The electron affinity, ionisation energy and band gap of films that contain selenium

The electron affinity, ionisation energy and band gap of 8 films that contain selenium are given in the table below. None of these values is measured: each was calculated with PBEsol in SIESTA. Before these calculations, the structures were relaxed using a different method, PBE.

| crystal | crystal structure | film | electron affinity (eV) | ionisation energy (eV) | band gap (eV) |
|---|---|---|---|---|---|
| Mg2SeS(11-20) | P3m1 | 8.3 Å | 3.2 | 6.2 | 3.036 |
| Mg4TeSe3(11-20) | R3m | 6.5 Å | 3.2 | 5.6 | 2.392 |
| Zn4CdSeS4(11-20) | R3m | 7.9 Å | 3.8 | 6.0 | 2.185 |
| La4Se3N2(100) | Pnnm | 7.2 Å | 3.6 | 5.0 | 1.355 |
| Ge4Se5S3(100) | C2 | 5.1 Å | 4.4 | 5.6 | 1.245 |
| Ge2SnTe2Se(11-20) | P3m1 | 8.5 Å | 4.1 | 4.8 | 0.745 |
| GeSn2Te2Se(11-20) | P3m1 | 6.5 Å | 4.1 | 4.7 | 0.606 |
| CoSe2(001) | Pa-3 | 5.8 Å | 4.7 | 4.9 | 0.241 |

The band gap ranges from 0.241 eV for CoSe2(001) up to 3.036 eV for Mg2SeS(11-20). The data suggest that the band gap tends to decrease as the electron affinity increases, even if not every crystal follows this. Ge4Se5S3(100) and GeSn2Te2Se(11-20) are a case where the tendency fails, since Ge4Se5S3(100) has the larger electron affinity (4.4 eV compared with 4.1 eV) but a band gap that is larger (1.245 eV compared with 0.606 eV). The mean band gap is 2.155 eV for the 3 crystals that contain sulfur and 1.068 eV for all the others.